Here we look at 9 point defects in crystals that contain antimony. For each one, the table gives the substitution energy and change in volume per atom, calculated with PET-OMAD-S using UPET 0.3.1.

```
crystal      crystal structure                      defect  substitution energy (eV)  change in volume (%)
AlSb               zinc blende   P-doped, cell of 32 atoms                    -0.606                 -2.35
BiSb3                      R3m  Ga-doped, cell of 28 atoms                     0.187                 -1.67
AlIn4Sb2P3                 R3m  Si-doped, cell of 30 atoms                     0.992                 -1.61
CdSnSb2                    R3m  Al-doped, cell of 28 atoms                    -0.043                 -1.40
InSb               zinc blende  Ge-doped, cell of 32 atoms                     0.722                 -1.17
MgZrSb2                   R-3m  Sn-doped, cell of 28 atoms                     0.882                 -0.14
La5Sb3                P6_3/mcm  Pb-doped, cell of 32 atoms                     1.108                  0.38
AlGa2Sb3                  P3m1  Mg-doped, cell of 36 atoms                     0.244                  0.83
Al2In3SbAs4                 Cm  Pb-doped, cell of 30 atoms                     1.058                  0.98
```

The substitution energy spans a range from -0.606 eV for P-doped AlSb up to 1.108 eV for Pb-doped La5Sb3. These are the lowest and highest values in the table. As a rule, crystals with a larger change in volume per atom also have a higher substitution energy, though the rule does not hold in every case.

We can see an exception when we compare Mg-doped AlGa2Sb3 with Si-doped AlIn4Sb2P3. Mg-doped AlGa2Sb3 has the larger change in volume per atom (0.83 % against -1.61 %), and yet its substitution energy of 0.244 eV is lower than the 0.992 eV of Si-doped AlIn4Sb2P3. It helps to compare groups. Among the 3 crystals that contain indium, the substitution energy averages 0.924 eV, whereas the remaining crystals average 0.295 eV.